# Oxygen interstitials in crystals that contain nitrogen: calculated defect formation energy and maximum shift of a host atom

All entries in the table below, the defect formation energy and maximum shift of a host atom of 20 oxygen interstitials in crystals that contain nitrogen, are results of calculations with MACE-MPA-0 performed in MACE.

| crystal | crystal structure | defect | defect formation energy (eV) | max. shift of a host atom (Å) |
|---|---|---|---|---|
| Sc5AlInN7 | Cm | O interstitial, cell of 29 atoms | 0.43 | 0.580 |
| Ta2NbN3 | P-62c | O interstitial, cell of 37 atoms | −2.20 | 0.221 |
| NbN | WC type | O interstitial, cell of 37 atoms | 1.50 | 0.150 |
| Al2PN | R-3m | O interstitial, cell of 29 atoms | −2.58 | 0.690 |
| HfN | NiAs type | O interstitial, −3% biaxial strain in the (0001) plane, cell of 37 atoms | −0.07 | 0.247 |
| HfNb3N4 | P-6m2 | O interstitial, cell of 33 atoms | 0.37 | 0.235 |
| HfTi3N4 | C2/m | O interstitial, cell of 33 atoms | 0.71 | 0.378 |
| Ca2AuN | P2_1/m | O interstitial, cell of 33 atoms | −2.90 | 0.379 |
| Ti5C2N3 | R-3m | O interstitial, cell of 41 atoms | 1.62 | 0.201 |
| Si2GeN4 | P2_1/m | O interstitial, cell of 29 atoms | 1.82 | 0.193 |
| Hf5C4N | R-3m | O interstitial, cell of 31 atoms | 0.44 | 0.325 |
| HfTiCN | R3m | O interstitial, cell of 29 atoms | 0.41 | 0.306 |
| Ta2N | P-31m | O interstitial, cell of 28 atoms | −2.30 | 0.105 |
| Hf8N5 | P-4m2 | O interstitial, cell of 27 atoms | −4.95 | 0.030 |
| Hf4C3N | Pm-3m | O interstitial, cell of 33 atoms | 0.50 | 0.309 |
| YScAlN3 | C2/m | O interstitial, cell of 37 atoms | 0.42 | 0.363 |
| ZrN | rock salt | O interstitial, cell of 33 atoms | −0.27 | 0.274 |
| Sc2InN3 | Immm | O interstitial, +2.4% biaxial strain in the (001) plane, cell of 31 atoms | 0.52 | 0.655 |
| Zr2N | P4_2/mnm | O interstitial, cell of 25 atoms | −4.49 | 0.228 |
| Al3InN4 | P3m1 | O interstitial, cell of 33 atoms | 0.60 | 0.656 |

Knowing the maximum shift of a host atom of a crystal here tells us little about its defect formation energy, since the two do not appear to be related in any clear way. In this set, no crystal exceeds the O interstitial in Al2PN in maximum shift of a host atom (0.690 Å), and none falls below the O interstitial in Hf8N5 (0.030 Å).